What follows is a table of 13 crystals of space group R-3m that contain phosphorus, each given with its mean nearest-neighbour distance, band gap and formation energy. None of these figures was measured: they come from calculations with LDA, carried out in GPAW 26.7.0.

```
crystal	mean nearest-neighbour distance (Å)	band gap (eV)	formation energy (eV/atom)
BP	1.85	0.673	-0.3501
AsP3	2.32	0.000	0.0039
Hf2PC	2.38	0.000	-1.1580
As3P	2.41	0.000	0.0216
Al2AsP	2.53	0.000	-0.3226
Al2SbP	2.60	0.000	-0.1903
K3Cu3P2	2.61	1.143	-0.3440
Al2BiP	2.63	0.000	-0.1257
Mg2PI	2.70	0.746	-0.9307
Ca2PI	2.92	1.341	-1.6200
Sr2PI	3.08	1.315	-1.6212
Ba2PCl	3.16	0.827	-1.7675
Ba2PI	3.26	0.965	-1.5982
```

The 4 crystals that contain iodine have a mean band gap of 1.092 eV, the others one of 0.294 eV. The table points to an inverse tendency: the formation energy mostly declines as the band gap grows. The trend fails for K3Cu3P2 against Hf2PC: K3Cu3P2 leads in band gap (1.143 eV against 0.000 eV), but its formation energy is higher (-0.3440 eV/atom against -1.1580 eV/atom). The band gaps given by LDA generally fall below the measured ones.